What follows is a table of 15 crystals of space group C2. The formation energy, band gap, mean nearest-neighbour distance and net spin moment per atom in it were calculated at the rev-vdW-DF2 level with VASP.

\begin{tabular}{lrrrr}
\hline
crystal & formation energy (eV/atom) & band gap (eV) & mean nearest-neighbour distance (Å) & net moment per atom (μB) \\
\hline
CuMoP2S6 & -0.343 & 0.21 & 2.13 & 0.30 \\
NiSiP2Se6 & -0.053 & 0.00 & 2.31 & 0.13 \\
LiVP2Se6 & -0.436 & 0.00 & 2.31 & 0.20 \\
VAgP2Se6 & -0.230 & 0.00 & 2.33 & 0.20 \\
MnH4SCl2O & -0.764 & 1.55 & 1.53 & 0.56 \\
MnNiAs2S6 & -0.303 & 0.00 & 2.31 & 0.11 \\
MnFeP2S6 & -0.390 & 0.00 & 2.14 & 0.78 \\
FeCoP2S6 & -0.329 & 0.00 & 2.11 & 0.50 \\
CoAs2PCl2 & -0.215 & 0.25 & 2.25 & 0.17 \\
CrCuP2S6 & -0.440 & 0.66 & 2.13 & 0.30 \\
MnSnP2S6 & -0.436 & 0.89 & 2.19 & 0.50 \\
MnGeP2Se6 & -0.172 & 0.42 & 2.34 & 0.50 \\
NiSnP2Se6 & -0.144 & 0.00 & 2.35 & 0.17 \\
CrAgP2Se6 & -0.201 & 0.53 & 2.33 & 0.30 \\
AgMoP2Se6 & -0.097 & 0.19 & 2.34 & 0.30 \\
\hline
\end{tabular}

In this set, NiSiP2Se6 has the highest formation energy, -0.053 eV/atom, and MnH4SCl2O the lowest, -0.764 eV/atom. As a rough rule, crystals with a larger mean nearest-neighbour distance here also tend to have a higher formation energy, though not in every case. Compare LiVP2Se6 with FeCoP2S6. Although LiVP2Se6 has the larger mean nearest-neighbour distance, 2.31 Å against 2.11 Å, its formation energy of -0.436 eV/atom is lower than that of FeCoP2S6, -0.329 eV/atom. Although LiVP2Se6 and AgMoP2Se6 nearly match in mean nearest-neighbour distance (2.31 Å, 2.34 Å), their formation energy values of -0.436 eV/atom and -0.097 eV/atom are clearly apart.